The table lists Debye temperature, bulk modulus and elastic constant C13 for 7 crystals that contain neodymium, calculated at the PET-OMat-S level with UPET.

```
crystal,structure,elastic Debye temperature (K),bulk modulus (GPa),C13 (GPa)
NdAlO3,R-3c,627.57,186.3,89
NdFeCuSi3,P-6m2,426.25,126.5,76
NdIrGe3,I4mm,251.03,97.7,71
NdFeAgSi3,P-6m2,285.57,96.8,59
LaNdH6,R-3m,353.77,78.6,25
NdSn2Pb,P4/mmm,137.11,49.8,46
LaNdBi2,R-3m,169.92,47.9,39
```

Crystals with a higher Debye temperature mostly have a higher bulk modulus as well. Compared with NdIrGe3, LaNdH6 has a higher Debye temperature, 353.77 K against 251.03 K, but a lower bulk modulus, 78.6 GPa against 97.7 GPa. Extremes of Debye temperature: NdAlO3 at 627.57 K and NdSn2Pb at 137.11 K.